The table lists the transverse speed of sound, mean nearest-neighbour distance and bulk modulus of 14 crystals that contain caesium. All values were calculated with LDA in VASP.

```
crystal,transverse speed of sound (km/s),mean nearest-neighbour distance (Å),bulk modulus (GPa)
Cs2NaBiF6 (Fm-3m),2.0,2.41,46
Cs2SnPbI6 (Pmc2_1),1.2,3.23,18
CsPbBr2Cl (P4/mmm),1.4,3.06,27
Cs2ICl (R-3m),1.3,3.48,16
CsK3Cl4 (Im-3m),2.2,3.25,27
Cs2Sn2Br3Cl3 (Cm),1.6,2.96,28
Cs5KCl6 (C2/m),1.8,3.35,25
Cs3KCl4 (Im-3m),1.9,3.39,25
Cs2TeCl6 (Fm-3m),1.6,2.76,19
CsK2Cl3 (C2/m),2.1,3.19,26
Cs2NaScF6 (Fm-3m),2.4,2.24,52
Cs2NaFeF6 (Fm-3m),2.3,2.19,54
CsCl (CsCl type),1.8,3.44,25
CsBa2PCl2 (P-6m2),1.8,3.21,30
```

Crystals with a higher bulk modulus mostly have a smaller mean nearest-neighbour distance. CsK3Cl4 is an exception. Its bulk modulus is higher than that of Cs2TeCl6, 27 GPa against 19 GPa. Yet its mean nearest-neighbour distance is larger, 3.25 Å against 2.76 Å. Cs3KCl4 and Cs2SnPbI6 form another exception. Cs3KCl4 has the higher bulk modulus, 25 GPa against 18 GPa. Its mean nearest-neighbour distance is nonetheless larger, 3.39 Å against 3.23 Å.